## Calculated maximum atomic spin moment and maximum gap near the Fermi level of point defects in crystals that contain oxygen

Calculated values of the maximum atomic spin moment and maximum gap near the Fermi level are reported here for 6 point defects in crystals that contain oxygen. All calculations were carried out in VASP 6.6.1 at the HSE06 level. Prior to these calculations, all structures were relaxed with r2SCAN.

```
crystal  crystal structure                               defect  max. spin moment of an atom (μB)  max. gap near the Fermi level (eV)
SiO2                rutile                               25% Na                             0.699                                3.77
Y2O3                 P-3m1           Ti-doped, cell of 45 atoms                             0.890                                3.29
LaAlO3                R-3c                               25% Ni                             1.166                                2.99
WO3                 P4/nmm           Lu-doped, cell of 32 atoms                             1.201                                1.71
SrTiO3    cubic perovskite            C-doped, cell of 40 atoms                             0.726                                1.50
ZnCu2O4             I4_1/a  Zn-on-Cu antisite, cell of 28 atoms                             0.200                                1.25
```

The values show no evident connection between the maximum atomic spin moment and the maximum gap near the Fermi level. Of all entries, SiO2 with 25% Na has the largest maximum gap near the Fermi level, at 3.77 eV, while the Zn-on-Cu antisite in ZnCu2O4 has the smallest, at 1.25 eV.